Computed values for crystals that contain tungsten: elastic constant C44 and elastic constant C11

The table below lists the calculated elastic constant C44 and elastic constant C11 of 9 crystals that contain tungsten, obtained with PET-OMat-S in UPET 0.3.1. The mean atomic mass is included for reference. It follows from the formula and is not an outcome of the calculations.

| crystal | structure | C44 (GPa) | mean atomic mass (u) | C11 (GPa) |
|---|---|---|---|---|
| Ga5PtW2 | P4/mmm | 35.67 | 114 | 205 |
| WGe2 | I4/mmm | 120.12 | 110 | 292 |
| WMoC | R3m | 84.68 | 97 | 438 |
| TiNiWMo | F-43m | 86.86 | 97 | 245 |
| WSiGe | I4mm | 142.48 | 95 | 328 |
| Rb2WBr6 | Fm-3m | 5.85 | 93 | 13 |
| AlNi2W | Heusler | 92.79 | 82 | 227 |
| NiWP2 | P-3m1 | 133.97 | 76 | 280 |
| NbWB4 | P-6m2 | 214.49 | 53 | 522 |

The elastic constant C44 spans from 5.85 GPa for Rb2WBr6 up to 214.49 GPa for NbWB4. Looking down the table, the crystals with a higher elastic constant C11 mostly show a higher elastic constant C44 as well. Still, there are departures from the trend, such as WMoC and NiWP2. Here WMoC has the higher elastic constant C11, at 438 GPa against 280 GPa, while its elastic constant C44 is lower, at 84.68 GPa against 133.97 GPa.